**Results for crystals that contain cadmium: Poisson's ratio, mean nearest-neighbour distance and longitudinal speed of sound**

The following table contains calculated Poisson's ratio, mean nearest-neighbour distance and longitudinal speed of sound for 13 crystals that contain cadmium. The calculations were done with Stillinger-Weber in LAMMPS 22 Jul 2025.

| crystal | Poisson's ratio | mean nearest-neighbour distance (Å) | longitudinal speed of sound (km/s) |
|---|---|---|---|
| Zn3Cd2HgS6 (Pm) | 0.326 | 2.40 | 4.75 |
| ZnCd2HgTe4 (P3m1) | 0.321 | 2.73 | 3.31 |
| Cd3Hg3Te3Se2S (Cm) | 0.318 | 2.63 | 3.30 |
| Zn3CdTe3Se (Pmm2) | 0.314 | 2.57 | 3.88 |
| Zn2CdTe2Se (P3m1) | 0.314 | 2.58 | 3.90 |
| Cd2Hg2TeSeS2 (Amm2) | 0.304 | 2.58 | 3.61 |
| Zn3CdSeS3 (Amm2) | 0.303 | 2.40 | 5.29 |
| HgCdSe2 (Pmn2_1) | 0.299 | 2.62 | 3.49 |
| Cd8Te6SeS (Cm) | 0.288 | 2.69 | 3.62 |
| Cd6Te4SeS (P3) | 0.283 | 2.66 | 3.69 |
| Zn3Cd5S8 (Cm) | 0.279 | 2.41 | 4.93 |
| ZnCd4Se5 (Cm) | 0.267 | 2.56 | 4.14 |
| Zn2Cd9HgS12 (Cm) | 0.253 | 2.46 | 4.79 |

Looking at the longitudinal speeds of sound and mean nearest-neighbour distances together, a higher longitudinal speed of sound is mostly accompanied by a smaller mean nearest-neighbour distance. For Cd8Te6SeS and Cd3Hg3Te3Se2S, the trend is reversed: Cd8Te6SeS has the higher longitudinal speed of sound of the two (3.62 km/s and 3.30 km/s), but the mean nearest-neighbour distance of Cd8Te6SeS (2.69 Å) is larger than that of Cd3Hg3Te3Se2S (2.63 Å).